Fermi velocity and formation energy for a set of crystals that contain tantalum

We ran r2SCAN calculations in GPAW for 14 crystals that contain tantalum and report their Fermi velocity and formation energy in the following table.

```
crystal             mean Fermi velocity (×10⁵ m/s)  formation energy (eV/atom)
TaSn (zinc blende)                            3.28                        1.55
TiTaW2 (Pmmm)                                 4.59                        0.00
TaVW2 (Pmmm)                                  4.95                       −0.05
TaMo3 (R-3m)                                  7.68                       −0.10
TaWSiC (R3m)                                  4.34                       −0.12
Ta2SiGe (Immm)                                7.19                       −0.14
Ta3Ru (P4/mmm)                                5.81                       −0.31
TaMoC2 (P4/mmm)                               7.07                       −0.31
Ta2NbIr (Heusler)                             3.45                       −0.44
TaVC2 (P-6m2)                                 3.83                       −0.48
Ta2CN (P3m1)                                  3.78                       −0.49
TiTaC (P3m1)                                  2.88                       −0.71
HfTaC2 (P4/mmm)                               8.47                       −0.95
TaNbP2 (P-6m2)                                4.17                       −1.07
```

The highest Fermi velocity belongs to HfTaC2, at 8.47 ×10⁵ m/s. The lowest belongs to TiTaC, at 2.88 ×10⁵ m/s. In this table, the Fermi velocity and the formation energy show no clear relation.